**Table of density of states near the Fermi level and volume per atom for crystals of two elements**

The table below lists the density of states near the Fermi level and volume per atom of 14 crystals of two elements, all calculated with LDA in VASP 6.6.1.

```
crystal    structure  DOS within 0.2 eV of the Fermi level (states/eV per atom)  volume per atom (Å³)
Ru2B3       P6_3/mmc                                                       0.20                  9.12
Co7Ru          Im-3m                                                       1.78                 10.68
AlNi       CsCl type                                                       0.39                 11.42
Mo2N        I4_1/amd                                                       0.66                 11.63
TaCo2    cubic Laves                                                       1.49                 11.91
VMo        CsCl type                                                       0.62                 13.71
SnN        rock salt                                                       0.45                 13.86
Pt5Rh3        I4/mmm                                                       1.71                 14.23
ZrSi            Cmmm                                                       0.46                 17.21
InAg          P4/mmm                                                       0.33                 19.06
BiAs6           C2/m                                                       0.46                 21.13
SiSn       NiAs type                                                       0.51                 21.76
ZnTe       rock salt                                                       0.49                 22.08
ZrBi        P6_3/mmc                                                       0.46                 25.44
```

Looking at the volume per atom, the largest value belongs to ZrBi (25.44 Å³) and the smallest to Ru2B3 (9.12 Å³). The volume per atom and the density of states near the Fermi level vary largely independently of each other across the table.